We collect here the mean nearest-neighbour distance and shear modulus of 20 crystals that contain indium. Each value was computed with PBE using the unnamed code.

\begin{tabular}{lrr}
\hline
crystal & mean nearest-neighbour distance (Å) & shear modulus (GPa) \\
\hline
AgInTe2 (I-42d) & 2.824 & 13.4 \\
ZnIn2Se4 (I-4) & 2.541 & 16.9 \\
GaInS3 (R3c) & 2.437 & 17.2 \\
In3Sb2As (P3m1) & 2.773 & 19.8 \\
Li2InPt (F-43m) & 2.764 & 21.1 \\
In4SbAs3 (P3m1) & 2.703 & 21.3 \\
In4AuPt (R-3m) & 2.806 & 23.9 \\
In2Ni3Bi2 (C2/m) & 2.649 & 26.6 \\
In3BAs2P2 (R3m) & 2.385 & 27.6 \\
Al3In3Sb2AsP3 (P31m) & 2.555 & 28.2 \\
In3AsP2 (I-4m2) & 2.603 & 28.6 \\
Al2In4As5P (P1) & 2.509 & 30.7 \\
Al3In3SbAs2P3 (Pm) & 2.502 & 32.2 \\
Al2InAs3 (Imm2) & 2.505 & 34.5 \\
GaIn2P3 (Cm) & 2.467 & 35.5 \\
InBAsP (P-4m2) & 2.273 & 40.1 \\
InFe2Co4Sb (R-3m) & 2.569 & 56.6 \\
YInO3 (R32) & 2.200 & 57.1 \\
In3BN4 (Cmc2\_1) & 1.867 & 64.8 \\
Sc8Al2GaInN12 (P-1) & 2.185 & 126.3 \\
\hline
\end{tabular}

In most cases, a larger mean nearest-neighbour distance goes with a lower shear modulus. The trend does not hold for In3AsP2 relative to GaInS3. The mean nearest-neighbour distance is larger for In3AsP2 (2.603 Å) than for GaInS3 (2.437 Å). The shear modulus of In3AsP2 (28.6 GPa) is nonetheless higher than that of GaInS3 (17.2 GPa).